## Comparison of outward shift of the neighbours and maximum shift of a host atom across tellurium vacancies

Below are the outward shift of the neighbours and maximum shift of a host atom of 13 tellurium vacancies. Every value was computed with PET-MAD-S 1.6 using UPET.

```
crystal,crystal structure,defect,mean outward shift of neighbours (Å),max. shift of a host atom (Å)
MoTe2,–,"Te vacancy (site 2 of 2), sheet, cell of 35 atoms",0.12,0.2
Cd5Te4Se,R3m,"Te vacancy (site 3 of 4), cell of 29 atoms",-0.43,0.9
ZrTiPTe2,–,"Te vacancy (next to 3 Ti), sheet, cell of 34 atoms",0.21,0.2
MgZn5Te3S3,Pm,"Te vacancy (site 2 of 3), cell of 23 atoms",-0.12,0.8
MgTe,rock salt,"Te vacancy, cell of 53 atoms",0.29,0.3
Mg4CdTe4Se,R-3m,"Te vacancy (next to 3 Cd and 3 Mg), cell of 29 atoms",0.22,0.3
Cd5Te3Se2,Cm,"Te vacancy (site 2 of 3), cell of 29 atoms",-0.17,0.9
GeSb2Te4,–,"Te vacancy (next to 3 Ge), sheet, cell of 27 atoms",0.22,0.5
MgCd2Hg3Te6,P3m1,"Te vacancy (next to 3 Hg and 1 Mg), cell of 35 atoms",-0.11,2.0
Al7Te10,R32,"Te vacancy (site 1 of 5), cell of 33 atoms",-0.36,0.6
ZnCdHgTe3,P3m1,"Te vacancy (next to 1 Cd and 3 Hg), cell of 23 atoms",-0.21,2.3
Bi3SbTe3Se3,–,"Te vacancy (next to 3 Bi), sheet, cell of 19 atoms",-0.07,0.2
In4Te3,R-3m,"Te vacancy (site 2 of 2), cell of 27 atoms",-0.15,0.6
```

Taking only the 5 crystals that contain cadmium, the mean maximum shift of a host atom is 1.3 Å. For the others it is 0.4 Å. On the whole, crystals with a larger maximum shift of a host atom have a smaller outward shift of the neighbours, though the trend is not strict. This does not hold for the Te vacancy in MgCd2Hg3Te6 and the Te vacancy in Al7Te10. The maximum shift of a host atom of the Te vacancy in MgCd2Hg3Te6 is larger (2.0 Å against 0.6 Å), but its outward shift of the neighbours of −0.11 Å is larger than the −0.36 Å of the Te vacancy in Al7Te10.